## Table of defect formation energy, outward shift of the neighbours and maximum shift of a host atom for point defects in crystals that contain gallium

This table gives defect formation energy, outward shift of the neighbours and maximum shift of a host atom for 15 point defects in crystals that contain gallium, all values calculated with PBEsol in GPAW.

```
crystal       crystal structure                                                    defect  defect formation energy (eV)  mean outward shift of neighbours (Å)  max. shift of a host atom (Å)
Ga2SeS                        –                 S-on-Se antisite, sheet, cell of 36 atoms                        -0.265                                   0.0                            0.0
LiGaTe2                   P-4m2                              Te vacancy, cell of 31 atoms                         2.209                                  -0.2                            0.7
YGa3                 Cu3Au type                        Ga-on-Y antisite, cell of 32 atoms                         3.962                                  -0.1                            0.1
AlGa5As6                   P3m1                              Al vacancy, cell of 47 atoms                         3.464                                  -0.2                            0.3
Ga3InC3                   P-6m2                 C vacancy (5-fold site), cell of 27 atoms                        -0.229                                   0.1                            0.2
Ga3In4As7                    C2         In-on-Ga antisite (site 2 of 2), cell of 28 atoms                         0.223                                   0.1                            0.1
KGa3                      I-4m2                Ga vacancy (4-fold site), cell of 23 atoms                         1.015                                  -0.6                            0.6
SrGa2Te4                   Cccm                Te vacancy (site 1 of 2), cell of 27 atoms                         1.826                                   0.1                            1.0
Al5Ga3Te4Se4                  –  Ga-on-Se antisite (site 1 of 3), sheet, cell of 32 atoms                         3.167                                   0.3                            0.7
Ga6SbAs5                     Cm                As vacancy (site 5 of 5), cell of 23 atoms                         2.802                                  -0.2                            0.7
LiGa2CuS4                 I-42m                              Ga vacancy, cell of 31 atoms                         4.344                                  -0.2                            0.2
GaAs                       R-3m                              Ga vacancy, cell of 27 atoms                         1.837                                  -0.1                            0.6
Ga3Sb2As                  I-4m2               Ga vacancy (next to 4 Sb), cell of 29 atoms                         1.938                                  -0.4                            0.4
GaInAs2                    P3m1                       As-on-In antisite, cell of 36 atoms                         1.424                                   0.0                            0.1
GaAlAs2                     R3m               As vacancy (next to 4 Ga), cell of 31 atoms                         3.002                                  -0.2                            0.5
```

The largest maximum shift of a host atom, 1.0 Å, belongs to the Te vacancy in SrGa2Te4, the smallest, 0.0 Å, to the S-on-Se antisite in Ga2SeS. Maximum shift of a host atom and defect formation energy are not clearly related in these crystals. Crystals that contain tellurium, 3 in number, average a maximum shift of a host atom of 0.8 Å, the others 0.3 Å. The energies refer to neutral defects and to the exchange of atoms with the pure elements.